Below are the calculated substitution energy, maximum atomic spin moment and density of states near the Fermi level of 11 palladium-doped crystals. All values were obtained with PBE in VASP 6.6.1.

```
crystal	crystal structure	defect	substitution energy (eV)	max. spin moment of an atom (μB)	DOS within 0.4 eV of the Fermi level (states/eV per atom)
FeNiB	Amm2	Pd-doped, cell of 24 atoms	0.74	2.08	0.8
V3Co2NiSi3	P3m1	Pd-doped, cell of 36 atoms	0.63	0.60	0.5
MnFe6Co	P4/mmm	Pd-doped, cell of 32 atoms	0.60	2.39	1.0
TaCo2	cubic Laves	Pd-doped, cell of 24 atoms	0.58	0.34	1.4
Ni3Pt	Cu3Au type	Pd-doped, cell of 32 atoms	0.37	0.70	1.5
Al3CoNiPt	C2/m	Pd-doped, cell of 24 atoms	0.27	0.56	0.5
Ni	fcc	Pd-doped, cell of 27 atoms	0.24	0.67	1.5
AlNiCuRu	F-43m	Pd-doped, cell of 32 atoms	0.15	0.50	1.0
Fe3Co2Ni	P4/mmm	Pd-doped, cell of 24 atoms	0.12	2.75	0.9
Fe6NiPt	Fm-3m	Pd-doped, cell of 32 atoms	-0.11	2.70	1.1
CaCoAgAs2	I-4m2	Pd-doped, cell of 30 atoms	-1.25	1.22	0.6
```

The substitution energy varies without clear dependence on the density of states near the Fermi level in this table. For the 6 crystals that contain cobalt, the mean density of states near the Fermi level is 0.8 states/eV per atom. For the remaining crystals it is 1.2 states/eV per atom.

The defects considered are neutral. Their energies are given relative to the pure elements as the source and sink of atoms.